Density, elastic constant C44 and minimum optical phonon frequency of crystals that contain sulfur

Each row of the table belongs to one of 10 crystals that contain sulfur and shows its density, elastic constant C44 and minimum optical phonon frequency, as MACE 0.3.16 calculates them with MACE-MPA-0.

```
crystal    structure  density (g/cm³)  C44 (GPa)  min. optical phonon at Γ (cm⁻¹)
AlGaS3          R-3c              3.4      21.97                            -97.0
Ba2SrRuS6        R-3              4.1       8.11                            -46.4
Al3GaS6           R3              3.2      31.35                             99.0
GaInS3           R3c              4.5       4.66                             48.2
ZnHg2S3         P3m1              6.3      15.47                             24.6
Fe3Bi3S8        R-3m              5.7      24.76                             32.0
Na2Li2SO        R-3m              1.8      26.16                           -211.6
RhBiSO2         P4mm              7.6       6.27                             35.4
ZnPbS2          R-3m              6.6      24.90                            -49.6
Sn3Te2S        P-3m1              5.9      31.96                            -33.4
```

The elastic constant C44 does not follow the minimum optical phonon frequency in any clear way here. Of all entries, Al3GaS6 has the highest minimum optical phonon frequency, at 99.0 cm⁻¹, and Na2Li2SO the lowest minimum optical phonon frequency, at -211.6 cm⁻¹. In this table, a negative phonon frequency stands for an imaginary frequency. An imaginary frequency means that the structure is not stable in this form.